Calculated band gap, density and volume per atom for crystals that contain oxygen

For 16 crystals that contain oxygen, the band gap, density and volume per atom below were calculated with r2SCAN-L in VASP. The column for mean atomic mass is derived from the formula alone.

| crystal | structure | band gap (eV) | mean atomic mass (u) | density (g/cm³) | volume per atom (Å³) |
|---|---|---|---|---|---|
| ZrO | P-62m | 0.00 | 54 | 6.9 | 12.945 |
| NiPdO2 | R-3m | 0.00 | 49 | 7.6 | 10.760 |
| ScWO4 | Cmmm | 0.00 | 49 | 6.9 | 11.702 |
| BaWO3 | cubic perovskite | 0.00 | 74 | 9.2 | 13.368 |
| SrLiO2 | P4/mmm | 0.00 | 32 | 4.0 | 13.212 |
| CdO | rock salt | 0.00 | 64 | 8.0 | 13.317 |
| CaCrO2 | P4/mmm | 0.00 | 31 | 4.3 | 11.993 |
| AlWO4 | Cmmm | 0.00 | 46 | 7.6 | 9.987 |
| SrSnO3 | cubic perovskite | 1.67 | 51 | 6.2 | 13.540 |
| TiSi3O8 | Cmmm | 1.89 | 22 | 4.2 | 8.480 |
| Ba2LaTaO6 | R-3 | 3.88 | 69 | 7.1 | 16.190 |
| ZnSiO3 | R-3 | 4.13 | 28 | 5.2 | 9.086 |
| SrHfO3 | R-3c | 4.38 | 63 | 7.6 | 13.654 |
| Zr2SiGeO8 | I-4m2 | 4.77 | 34 | 5.0 | 11.431 |
| CsAlC2O6 | R-3 | 4.85 | 28 | 3.6 | 13.084 |
| MgO | rock salt | 5.37 | 20 | 3.6 | 9.223 |

Averaged over the 3 crystals that contain tungsten, the density is 7.9 g/cm³. The remaining crystals average 5.6 g/cm³. Where the density is higher, the mean atomic mass is mostly higher as well. AlWO4 runs against this: its density is higher than that of ZrO (7.6 g/cm³ against 6.9 g/cm³), but its mean atomic mass is lower (46 u against 54 u). Despite heavier atoms, ZrO has the lower density. Each atom occupies 12.945 Å³ against 9.987 Å³ for AlWO4, and since density is mean atomic mass over volume per atom, the larger volume explains the result. The tendency also fails for ZnSiO3 and SrLiO2. Although the density of ZnSiO3 is higher (5.2 g/cm³ against 4.0 g/cm³), its mean atomic mass is lower (28 u against 32 u for SrLiO2). SrLiO2 has heavier atoms than ZnSiO3 but is still less dense. The cause is the larger room each atom of SrLiO2 takes up, 13.212 Å³ compared with 9.086 Å³.

These results do not establish that each crystal can be made, and some of them exist only on paper.